Calculated band gaps of crystals with the cubic perovskite structure

Listed here are band gaps for 15 crystals with the cubic perovskite structure. The values were obtained from calculations with LDA in Quantum ESPRESSO 7.5. The mean atomic mass is derived from the chemical formula rather than from the calculations.

<table>
<tr><th>crystal</th><th>mean atomic mass (u)</th><th>band gap (eV)</th></tr>
<tr><td>RbMnF3</td><td>39</td><td>2.35</td></tr>
<tr><td>AlGaO3</td><td>29</td><td>0.00</td></tr>
<tr><td>SrTiO3</td><td>37</td><td>1.88</td></tr>
<tr><td>ScAlO3</td><td>24</td><td>1.44</td></tr>
<tr><td>SrFeO3</td><td>38</td><td>0.00</td></tr>
<tr><td>LaAlO3</td><td>43</td><td>3.49</td></tr>
<tr><td>SrHfO3</td><td>63</td><td>3.76</td></tr>
<tr><td>BaNbO3</td><td>56</td><td>0.00</td></tr>
<tr><td>KMgF3</td><td>24</td><td>7.41</td></tr>
<tr><td>BaTiS3</td><td>56</td><td>0.00</td></tr>
<tr><td>NaSbO3</td><td>39</td><td>0.00</td></tr>
<tr><td>RbCdCl3</td><td>61</td><td>1.56</td></tr>
<tr><td>NaMoSe3</td><td>71</td><td>0.00</td></tr>
<tr><td>SrZrO3</td><td>45</td><td>3.32</td></tr>
<tr><td>LaFeO3</td><td>49</td><td>0.00</td></tr>
</table>

Within this set, the mean atomic mass and the band gap vary without a clear connection. The band gap increases steadily down the group in the series SrTiO3 1.88 eV, SrZrO3 3.32 eV, SrHfO3 3.76 eV, in which only one element is varied.